The table lists the work function, mean nearest-neighbour distance and surface energy of 11 films that contain molybdenum. All values were calculated with r2SCAN in the unnamed plane-wave code.

| crystal | crystal structure | film | work function (eV) | mean nearest-neighbour distance (Å) | surface energy (J/m²) |
|---|---|---|---|---|---|
| MoPb2(0001) | P6_222 | 15.1 Å | 4.118 | 2.8732 | 0.61 |
| BaMo3Te3(0001) | P6_3/m | 11.4 Å | 3.275 | 2.8174 | 0.76 |
| W3Mo(010) | Cmmm | 9.0 Å | 4.818 | 2.6726 | 3.40 |
| Ti3Al2Mo(10-10) | P-3m1 | 7.7 Å | 3.967 | 2.6620 | 2.41 |
| NbW2Mo3(100) | C2/m | 9.5 Å | 4.046 | 2.6519 | 3.90 |
| RuMo(11-20) | WC type | 6.9 Å | 4.132 | 2.5849 | 2.83 |
| W5Mo2(100) | Fmmm | 4.7 Å | 4.161 | 2.5447 | 4.03 |
| Ag2Mo3(100) | C2/m | 13.6 Å | 4.002 | 2.5216 | 2.60 |
| V6Mo(11-20) | R-3 | 16.7 Å | 4.160 | 2.5034 | 3.08 |
| HfTiMo2Si4(100) | C2/m | 12.5 Å | 3.917 | 2.4770 | 2.24 |
| MoC(11-20) | WC type | 4.4 Å | 4.242 | 2.0694 | 3.59 |

In this table, the work function tends to be larger where the surface energy is higher. Ti3Al2Mo(10-10) and MoPb2(0001) do not fit the tendency. The surface energy is 2.41 J/m² for Ti3Al2Mo(10-10) and 0.61 J/m² for MoPb2(0001). The work function is 3.967 eV for Ti3Al2Mo(10-10) and 4.118 eV for MoPb2(0001), so the work function of Ti3Al2Mo(10-10) is smaller.